Using the unnamed code, r2SCAN calculations were carried out for 10 point defects in crystals that contain lead. The table holds their calculated change in volume per atom and substitution energy.

| crystal | crystal structure | defect | change in volume (%) | substitution energy (eV) |
|---|---|---|---|---|
| NbPbS2 | P6_3/mmc | I-doped, cell of 32 atoms | 2.267 | 1.50 |
| PbTiO3 | P4mm | Si-doped, cell of 40 atoms | 0.923 | 0.72 |
| Ta3Pb | Pm-3n | Zr-doped, cell of 32 atoms | 0.771 | −0.22 |
| La5Pb3 | P6_3/mcm | Sr-doped, cell of 32 atoms | 0.415 | 0.11 |
| Zr5CuPb3 | P6_3/mcm | Ni-doped, cell of 36 atoms | −0.020 | −0.23 |
| Li7Pb2 | Cmmm | Sb-doped, cell of 36 atoms | −0.484 | −1.18 |
| PbO2 | Pa-3 | Nb-doped, cell of 48 atoms | −0.575 | −7.08 |
| Sn3PbTe4 | Cmmm | Sb-doped, cell of 32 atoms | −1.026 | 0.92 |
| PbS | rock salt | W-doped, cell of 32 atoms | −2.155 | 3.35 |
| MoPbO4 | I4_1/a | Nb-doped, cell of 24 atoms | −2.896 | −0.17 |

In this set, the substitution energy did not follow the change in volume per atom in any clear way. W-doped PbS had the highest substitution energy, at 3.35 eV, and Nb-doped PbO2 the lowest, at −7.08 eV. Defect energies were given for neutral defects, with atoms exchanged against the pure elements.